# Table of shear modulus, maximum zone-centre phonon frequency without LO shift and elastic constant C11: crystals of three elements

The table gives shear modulus, maximum zone-centre phonon frequency without LO shift and elastic constant C11 for 11 crystals of three elements, calculated with revPBE in SIESTA.

| crystal | structure | shear modulus (GPa) | max. phonon at Γ, no LO shift (cm⁻¹) | C11 (GPa) |
|---|---|---|---|---|
| AlMoN2 | P-3m1 | 197 | 693 | 539 |
| CrWO6 | P4/mmm | 112 | 836 | 525 |
| RuMoN2 | P-3m1 | 105 | 513 | 390 |
| ScGaO3 | R32 | 75 | 617 | 296 |
| InBP2 | P-4m2 | 54 | 627 | 162 |
| Al3P2N | P3m1 | 49 | 644 | 153 |
| Al3As2P | P3m1 | 43 | 420 | 134 |
| CdPbSe2 | R-3m | 21 | 143 | 77 |
| LiBiO3 | R-3 | 20 | 498 | 139 |
| CdPbTe2 | R-3m | 18 | 113 | 61 |
| CsHg4As3 | P4/mmm | 8 | 137 | 52 |

The tendency is for the elastic constant C11 to be higher in crystals whose maximum zone-centre phonon frequency without LO shift is higher. One exception: Al3P2N has a higher maximum zone-centre phonon frequency without LO shift than RuMoN2, 644 cm⁻¹ against 513 cm⁻¹, but a lower elastic constant C11, 153 GPa against 390 GPa.